## Ionisation energy, band gap and electron affinity across films that contain gallium

Below are 8 films that contain gallium. For each, ionisation energy, band gap and electron affinity were computed with SCAN in VASP. The structures were relaxed beforehand with PBEsol.

\begin{tabular}{lrrrrr}
\hline
crystal & crystal structure & film & ionisation energy (eV) & band gap (eV) & electron affinity (eV) \\
\hline
GaIn3N4(010) & Cm & 6.9 Å & 5.626 & 0.9 & 4.744 \\
Sc2AlGaN4(110) & P4/mmm & 4.3 Å & 3.807 & 0.7 & 3.105 \\
Ga2CuAgO4(11-20) & P-6m2 & 6.0 Å & 4.929 & 0.7 & 4.202 \\
Al3GaO6(0001) & – & 9 Å, Ga at the surface & 6.671 & 4.5 & 2.158 \\
AlGa3AsP3(11-20) & R3m & 9.7 Å & 5.523 & 1.1 & 4.426 \\
GaIn4AsP4(010) & Cm & 6.2 Å & 5.386 & 0.8 & 4.629 \\
Al2Ga2InP5(100) & Imm2 & 5.9 Å & 5.435 & 0.4 & 5.063 \\
GaInSeS(100) & Pmn2\_1 & 7.7 Å & 5.967 & 1.4 & 4.585 \\
\hline
\end{tabular}

Al3GaO6(0001) has the largest band gap in the table, 4.5 eV. Al2Ga2InP5(100) has the smallest band gap, 0.4 eV. Crystals with a higher ionisation energy tend to have a larger band gap. One exception is Al2Ga2InP5(100). Its ionisation energy is higher than that of Sc2AlGaN4(110), 5.435 eV against 3.807 eV. Yet its band gap is smaller, 0.4 eV against 0.7 eV.